### Outward shift of the neighbours and maximum shift of a host atom of point defects in crystals that contain hafnium

So we have 15 point defects in crystals that contain hafnium. For each, the table shows the outward shift of the neighbours and maximum shift of a host atom, calculated with PET-OMat-S. The code was UPET.

```
crystal     crystal structure                                                              defect  mean outward shift of neighbours (Å)  max. shift of a host atom (Å)
HfMo2             cubic Laves                                 Mo-on-Hf antisite, cell of 24 atoms                                   0.0                           0.02
HfO2                   P2_1/c                           O vacancy (4-fold site), cell of 23 atoms                                   0.0                           0.06
Zr5HfN6                 P-6m2                           N vacancy (site 2 of 3), cell of 35 atoms                                   0.0                           0.07
HfTiNbN3                 Imm2                                 Nb-on-Ti antisite, cell of 30 atoms                                   0.1                           0.08
HfTaNb4N6                Amm2                          Nb vacancy (site 1 of 4), cell of 23 atoms                                   0.1                           0.08
Hf2Al3Cu                 R-3m                                 Al-on-Cu antisite, cell of 24 atoms                                   0.1                           0.09
ZrHf3C2N2                  Pm                                        Zr vacancy, cell of 31 atoms                                   0.1                           0.10
ZrHf2TiN4                 R3m                          Hf vacancy (site 1 of 2), cell of 31 atoms                                   0.1                           0.10
Hf4BC3                  Pm-3m                          Hf vacancy (next to 6 C), cell of 31 atoms                                   0.1                           0.12
HfTiCN                    R3m                          C vacancy (next to 6 Ti), cell of 31 atoms                                   0.1                           0.12
HfTi4N5                  C2/m                          Ti vacancy (site 1 of 2), cell of 29 atoms                                   0.1                           0.12
Zr2Hf3C2N3                 Cm                          Hf vacancy (site 3 of 3), cell of 29 atoms                                   0.1                           0.14
HfPtTe2Se2                  –  Te-on-Se antisite (next to 1 Hf and 2 Pt), sheet, cell of 36 atoms                                   0.1                           0.15
Hf3TeS5                     –                    S vacancy (site 4 of 5), sheet, cell of 26 atoms                                   0.2                           0.24
La2HfWO8                   Pc                          La vacancy (site 1 of 2), cell of 23 atoms                                   0.2                           0.37
```

The maximum shift of a host atom runs from 0.02 Å for the Mo-on-Hf antisite in HfMo2 up to 0.37 Å for the La vacancy in La2HfWO8. Put the maximum shift of a host atom next to the outward shift of the neighbours. Mostly, when one goes up, so does the other.